### Properties of crystals of space group Cmmm: band gaps

Using VASP, the band gaps of 7 crystals of space group Cmmm were calculated with mBJ. The results are tabulated below. All structures had previously been relaxed using PBEsol. Unlike the other columns, the mean atomic mass follows from the formula alone.

```
crystal	mean atomic mass (u)	band gap (eV)
NbInO4	45.29	3.1
NbGaO4	37.77	2.7
SiCO4	17.35	3.3
NbTlO4	60.21	2.4
YAl3N4	28.23	2.7
Mg3ZnS4	33.32	2.7
SnTeO4	51.72	1.1
```

The band gap ranges from 1.1 eV for SnTeO4 to 3.3 eV for SiCO4. Where the mean atomic mass is higher, the band gap is usually smaller. Not all crystals follow this pattern. For NbInO4, the mean atomic mass is 45.29 u and thus higher than the 28.23 u of YAl3N4, while the band gap of NbInO4 (3.1 eV) is larger than that of YAl3N4 (2.7 eV). No monotonic trend in band gap is found down the group in the series NbGaO4 2.7 eV, NbInO4 3.1 eV, NbTlO4 2.4 eV, in which only one element is varied.